## Minimum direct gaps, computed for crystals that contain oxygen

We calculated minimum direct gaps for 8 crystals that contain oxygen with PBE+D3, using CP2K, and put the results in the table below. Before any of this, the crystal structures were relaxed using PBEsol. Just to be clear, the mean atomic mass comes from the formula, not from the calculations.

```
crystal       structure  mean atomic mass (u)  minimum direct gap (eV)
SiGeSn2O8          Pmmm                  38.8                    0.943
GeSnO4             Cmmm                  42.6                    0.983
MgZnCdO3           P3m1                  41.7                    1.121
MgZnO2           P4/mmm                  30.4                    2.923
CsRbSn2Pb2O7         P3                  75.6                    2.949
SiGeN2O            P2_1                  28.9                    3.898
MgSiO3             C2/c                  20.1                    4.885
Al2SiO5             P-1                  20.3                    5.802
```

- Crystals with a larger minimum direct gap mostly have a lower mean atomic mass.
- It doesn't hold for CsRbSn2Pb2O7 compared with SiGeSn2O8. Its minimum direct gap is larger (2.949 eV against 0.943 eV), yet its mean atomic mass, at 75.6 u, is higher than that of SiGeSn2O8, at 38.8 u.
- If you only looked at minimum direct gap, you'd call MgZnO2 (2.923 eV) and CsRbSn2Pb2O7 (2.949 eV) alike. Their mean atomic mass of 30.4 u and 75.6 u says otherwise.